Using GPAW with PBEsol, I calculated the formation energy and effective hole mass of 18 crystals of space group R3, and these are the values. Unlike the other columns, the mean atomic mass follows directly from the formula.

```
crystal	formation energy (eV/atom)	hole mass (mₑ)	mean atomic mass (u)
Si6Ge7Sn	0.0351	0.13	56.83
Cd6TeSeS4	-0.5656	0.25	84.11
Si5Ge2SnC4	0.2820	0.40	37.70
MgZn4CdO6	-1.5750	0.48	41.19
Au6SbAsS6	-0.0771	0.59	112.20
Sn3TeSe3S2	-0.3351	0.61	87.20
Sc2AlGaSe6	-1.1043	0.68	66.04
MnNiBi2O6	-1.2755	0.84	62.76
Sc2AlInO6	-2.9421	1.73	32.77
AlInO3	-2.2434	2.08	37.96
HfZnCdSnO6	-2.0559	2.12	57.10
MgZnGeSnO6	-1.9106	2.35	37.70
HfCd2SnO6	-2.0130	2.36	61.80
MgHfZnSnO6	-2.4055	2.47	48.29
ZrZn2SiO6	-2.3808	2.96	34.61
WSn3Pb3O12	-1.5804	2.98	71.24
NiSnBi2O6	-1.2394	4.22	69.14
MgTi2GeO6	-2.6082	5.05	28.87
```

- The largest effective hole mass I found is that of MgTi2GeO6 (5.05 mₑ). The smallest effective hole mass is that of Si6Ge7Sn (0.13 mₑ).
- As a tendency, the crystals whose effective hole mass is larger have a lower formation energy.
- One exception is NiSnBi2O6: its effective hole mass is larger than that of Sc2AlInO6 (4.22 mₑ against 1.73 mₑ), yet its formation energy is higher (-1.2394 eV/atom against -2.9421 eV/atom).
- WSn3Pb3O12 likewise does not follow the tendency when compared with AlInO3. Its effective hole mass is larger (2.98 mₑ versus 2.08 mₑ), but its formation energy is higher (-1.5804 eV/atom versus -2.2434 eV/atom).